GPAW calculations at the r2SCAN level were carried out for 9 crystals that contain aluminium, and the resulting formation energy, density of states near the Fermi level and band gap are tabulated below.

| crystal | structure | formation energy (eV/atom) | DOS within 0.2 eV of the Fermi level (states/eV per atom) | band gap (eV) |
|---|---|---|---|---|
| AlW2C | P6_3/mmc | -0.0024 | 0.593 | 0.00 |
| Hf2AlC | Imm2 | -0.3093 | 0.567 | 0.00 |
| TiAl2 | Pmmn | -0.2078 | 0.632 | 0.00 |
| AlPd4 | I4/m | -0.5109 | 0.505 | 0.00 |
| Al3NiCuRh | Amm2 | -0.6841 | 0.318 | 0.00 |
| AlRh | CsCl type | -1.1469 | 0.254 | 0.00 |
| Al3Pt2 | P-3m1 | -1.0631 | 0.164 | 0.00 |
| Al5Cu4Au | Cm | -0.2448 | 0.207 | 0.00 |
| AlMo | P3m1 | 0.0607 | 0.849 | 0.00 |

The formation energy is mostly higher where the density of states near the Fermi level is higher. An exception is formed by AlPd4 and Al5Cu4Au: the density of states near the Fermi level of AlPd4 (0.505 states/eV per atom) is higher than that of Al5Cu4Au (0.207 states/eV per atom), yet its formation energy (-0.5109 eV/atom) is lower than that of Al5Cu4Au (-0.2448 eV/atom). Of all entries, the formation energy is highest for AlMo (0.0607 eV/atom) and lowest for AlRh (-1.1469 eV/atom).